## On the surface energy, mean nearest-neighbour distance and work function of films with (110) faces

The table below collects the surface energy, mean nearest-neighbour distance and work function of 11 films with (110) faces, all of which were calculated with PBEsol in VASP.

| crystal | crystal structure | film | surface energy (J/m²) | mean nearest-neighbour distance (Å) | work function (eV) |
|---|---|---|---|---|---|
| RhO2(110) | rutile | 6.3 Å | 1.38 | 1.93 | 6.48 |
| TiCoCu2(110) | P4mm | 6.4 Å | 1.82 | 2.39 | 4.71 |
| VSbSe4(110) | Imma | 5.2 Å | 0.24 | 2.39 | 4.79 |
| NbFeSb(110) | half-Heusler | 10.4 Å | 2.23 | 2.46 | 4.18 |
| Li2GaPTe(110) | P4/mmm | 7.6 Å | 0.42 | 2.52 | 4.53 |
| ScNiSb(110) | half-Heusler | 10.7 Å | 1.59 | 2.54 | 3.93 |
| NiW(110) | P4/mmm | 9.4 Å | 3.10 | 2.55 | 4.48 |
| AlCu(110) | P4/mmm | 11.8 Å | 1.26 | 2.56 | 4.56 |
| Nb2PtRu(110) | P4/mmm | 8.1 Å | 2.64 | 2.66 | 4.62 |
| MgCdAg2(110) | Heusler | 4.7 Å | 0.90 | 2.82 | 4.04 |
| LaSb(110) | rock salt | 9.1 Å | 1.03 | 3.13 | 3.57 |

Of all the crystals listed, LaSb(110) shows the largest mean nearest-neighbour distance (3.13 Å), while the smallest mean nearest-neighbour distance belongs to RhO2(110) (1.93 Å). The mean nearest-neighbour distance and the work function tend to run in opposite directions here: a larger mean nearest-neighbour distance usually goes together with a smaller work function. The comparison between Nb2PtRu(110) and NbFeSb(110) does not fit this picture. The mean nearest-neighbour distance of Nb2PtRu(110) is 2.66 Å, larger than the 2.46 Å of NbFeSb(110), but the work function of Nb2PtRu(110) is larger, at 4.62 eV compared with 4.18 eV.